We calculate the minimum direct gaps of 16 crystals of two elements with HSE06@PBE, using GPAW 26.7.0, and collect the results in the table below. The crystal structures used here are relaxed beforehand with PBEsol. We take the mean atomic mass from the formula, not from the calculations.

```json
[
  {"crystal": "In2Te5 (I4/m)", "minimum direct gap (eV)": 1.34, "mean atomic mass (u)": 124},
  {"crystal": "Rb3Sb (P6_3/mmc)", "minimum direct gap (eV)": 0.81, "mean atomic mass (u)": 95},
  {"crystal": "Bi2O3 (Pccn)", "minimum direct gap (eV)": 3.31, "mean atomic mass (u)": 93},
  {"crystal": "PtP2 (Pa-3)", "minimum direct gap (eV)": 2.12, "mean atomic mass (u)": 86},
  {"crystal": "NaI (rock salt)", "minimum direct gap (eV)": 4.65, "mean atomic mass (u)": 75},
  {"crystal": "BaCl2 (Pnma)", "minimum direct gap (eV)": 6.33, "mean atomic mass (u)": 69},
  {"crystal": "Rb2S (P6_3/mmc)", "minimum direct gap (eV)": 3.17, "mean atomic mass (u)": 68},
  {"crystal": "KSe (P-62m)", "minimum direct gap (eV)": 2.25, "mean atomic mass (u)": 59},
  {"crystal": "YN (rock salt)", "minimum direct gap (eV)": 1.65, "mean atomic mass (u)": 51},
  {"crystal": "Si5Ge (P2/m)", "minimum direct gap (eV)": 1.24, "mean atomic mass (u)": 36},
  {"crystal": "Si9Ge (Cm)", "minimum direct gap (eV)": 1.52, "mean atomic mass (u)": 33},
  {"crystal": "Li2Se (antifluorite)", "minimum direct gap (eV)": 4.42, "mean atomic mass (u)": 31},
  {"crystal": "Al4O5 (Cmcm)", "minimum direct gap (eV)": 1.83, "mean atomic mass (u)": 21},
  {"crystal": "MgO (wurtzite)", "minimum direct gap (eV)": 5.07, "mean atomic mass (u)": 20},
  {"crystal": "SiC (Amm2)", "minimum direct gap (eV)": 1.11, "mean atomic mass (u)": 20},
  {"crystal": "BeO (P4_2/mnm)", "minimum direct gap (eV)": 9.09, "mean atomic mass (u)": 13}
]
```

At the top of the range for minimum direct gap stands BeO with 9.09 eV. At the bottom stands Rb3Sb with 0.81 eV. We find no clear link between mean atomic mass and minimum direct gap in these data. Averaging the minimum direct gap gives 4.83 eV over the 4 crystals that contain oxygen and 2.55 eV over the others.